For 16 point defects in crystals that contain hafnium I calculated the change in volume per atom, distance to the site's neighbours and density of states near the Fermi level with PBEsol, using VASP. The results are in the table.

| crystal | crystal structure | defect | change in volume (%) | mean distance to neighbours (Å) | DOS within 0.4 eV of the Fermi level (states/eV per atom) |
|---|---|---|---|---|---|
| Zr3HfN4 | Cmmm | 25% P | 13.187 | 2.5044 | 0.32 |
| HfTi2N3 | P-3m1 | Sn-doped, cell of 24 atoms | 2.955 | 2.1723 | 0.40 |
| HfSi2 | Cmcm | Bi-doped, cell of 30 atoms | 2.908 | 2.8272 | 0.30 |
| Li2HfVO4 | P4/mmm | 12.5% Ag | 2.689 | 2.3017 | 0.26 |
| ZrHfCo4Si4 | P4/mmm | 25% Ge | 1.929 | 2.2985 | 0.60 |
| ZrHf2CN2 | P3m1 | B-doped, cell of 24 atoms | 0.988 | 2.2972 | 0.27 |
| ZrHf2Al | Pmm2 | 25% Ti | 0.491 | 3.0684 | 0.98 |
| HfTi3Si8 | Amm2 | Ga-doped, cell of 36 atoms | 0.469 | 2.5397 | 0.27 |
| Hf3CN2 | P2/m | 25% O | 0.261 | 2.3257 | 0.28 |
| Hf5NbC2N4 | P-3m1 | 6.67% Zr | 0.203 | 2.2889 | 0.27 |
| HfTa2C3 | P2/m | 12.5% Nb | 0.065 | 2.2551 | 0.29 |
| HfAl3 | I4/mmm | Zn-doped, cell of 32 atoms | −0.263 | 2.8661 | 0.26 |
| Hf4CN | Cmmm | Ta-doped, cell of 24 atoms | −0.934 | 2.1857 | 0.46 |
| HfH2 | I4/mmm | W-doped, cell of 48 atoms | −1.022 | 1.9274 | 0.25 |
| ZrHfSi2 | Pmc2_1 | 12.5% W | −1.280 | 2.6875 | 0.33 |
| HfAlTlBi2 | P-4m2 | Ge-doped, cell of 25 atoms | −1.999 | 2.7311 | 0.64 |

In this table the change in volume per atom and the density of states near the Fermi level showed no clear relation. In terms of change in volume per atom, Zr3HfN4 with 25% P was at the top with 13.187 % and Ge-doped HfAlTlBi2 at the bottom with −1.999 %.